## Results for crystals of space group P4/mmm that contain nitrogen: Fermi velocity and lattice parameter a

This section reports calculated Fermi velocity and lattice parameter a for 7 crystals of space group P4/mmm that contain nitrogen. All values were obtained with rev-vdW-DF2 as implemented in CP2K 2026.2.

| crystal | mean Fermi velocity (×10⁵ m/s) | a (Å) |
|---|---|---|
| TiMoN2 | 5.4 | 3.029 |
| ZrSiN2 | 7.1 | 3.175 |
| ZrTiN2 | 7.3 | 3.136 |
| ZrNbCN | 7.7 | 3.236 |
| ZrNbN2 | 8.1 | 3.176 |
| Hf2CN | 9.1 | 3.233 |
| ZrHfN2 | 10.1 | 3.221 |

The largest lattice parameter a in the table belongs to ZrNbCN (3.236 Å), the smallest to TiMoN2 (3.029 Å). There is a general tendency for the lattice parameter a to be larger in crystals with a higher Fermi velocity. The tendency does not hold for ZrHfN2 and ZrNbCN: with 10.1 ×10⁵ m/s the Fermi velocity of ZrHfN2 is higher than the 7.7 ×10⁵ m/s of ZrNbCN, while the lattice parameter a of ZrHfN2, 3.221 Å, is smaller than that of ZrNbCN, 3.236 Å.